# Calculated volume per atom and density for crystals that contain selenium

Calculated with PET-OMat-S in UPET 0.3.1, the volume per atom and density of 11 crystals that contain selenium are listed here. Unlike the other columns, mean atomic mass is taken from the formula, not calculated.

```
crystal             mean atomic mass (u)  volume per atom (Å³)  density (g/cm³)
Zn3Te2Se (C222)                    88.39                 24.77             5.93
Sn2Pb6Te3Se5 (Pm)                 141.14                 31.68             7.40
Pb4TeSe2S (R3m)                   143.30                 30.54             7.79
CdHgTeSe (Pm)                     129.89                 33.45             6.45
Ge3Se2S (I4/mmm)                   67.98                 21.92             5.15
Co3Se4 (C2/m)                      70.38                 16.14             7.24
Zn6Cd2TeSeS6 (Pm)                  63.50                 23.21             4.54
Zn2CdHgSe4 (P-42m)                 94.96                 26.82             5.88
NaAgSe (P4/nmm)                    69.94                 22.38             5.19
LiSbSe2 (P4/mmm)                   71.66                 23.23             5.12
Mg2Cd3TeSe4 (Cm)                   82.93                 29.96             4.60
```

Mean atomic mass and density tend to rise together in this table. Zn2CdHgSe4 and Co3Se4 go against this tendency. The mean atomic mass of Zn2CdHgSe4 is 94.96 u and that of Co3Se4 is 70.38 u, but the density of Zn2CdHgSe4, 5.88 g/cm³, is lower than that of Co3Se4, 7.24 g/cm³. More room per atom explains why Zn2CdHgSe4 is less dense than Co3Se4 even with heavier atoms. Its volume per atom is 26.82 Å³, against 16.14 Å³ for Co3Se4. The tendency likewise fails for Mg2Cd3TeSe4 against NaAgSe: a higher mean atomic mass (82.93 u against 69.94 u) goes with a lower density (4.60 g/cm³ against 5.19 g/cm³). The volume per atom of Mg2Cd3TeSe4, 29.96 Å³, exceeds that of NaAgSe, 22.38 Å³, enough to make Mg2Cd3TeSe4 the less dense of the two although its atoms are heavier. Density ranges from 4.54 g/cm³ for Zn6Cd2TeSeS6 to 7.79 g/cm³ for Pb4TeSe2S. The mean atomic mass hardly separates Co3Se4 (70.38 u) from LiSbSe2 (71.66 u). Their densities, 7.24 g/cm³ and 5.12 g/cm³, are clearly apart.